Table of net spin moments per atom for crystals that contain iron

Calculated net spin moments per atom for 11 crystals that contain iron. Method: r2SCAN+rVV10. Code: VASP 6.6.1. The mean atomic mass column comes from the formula, not from the calculations.

| crystal | structure | net moment per atom (μB) | mean atomic mass (u) |
|---|---|---|---|
| Sc2Al3Fe | R-3m | 0.34 | 37.8 |
| Fe4N | Pm-3m | 2.17 | 47.5 |
| LaFeO3 | P4mm | 0.00 | 48.6 |
| FeCo | CsCl type | 2.40 | 57.4 |
| BiFeO3 | cubic perovskite | 0.79 | 62.6 |
| Fe3Pd | Cu3Au type | 2.29 | 68.5 |
| Ga2Fe2Se5 | P-3m1 | 0.89 | 71.8 |
| FePd | CsCl type | 1.80 | 81.1 |
| FeCo2Te4 | C2/m | 0.36 | 97.7 |
| FeI2 | CdI2 type | 0.00 | 103.2 |
| FePd2Pt | Pmmm | 1.06 | 115.9 |

3 crystals contain palladium. Their mean net spin moment per atom is 1.72 μB. The others average 0.87 μB. Checked mean atomic mass against net spin moment per atom. No clear relation in this set.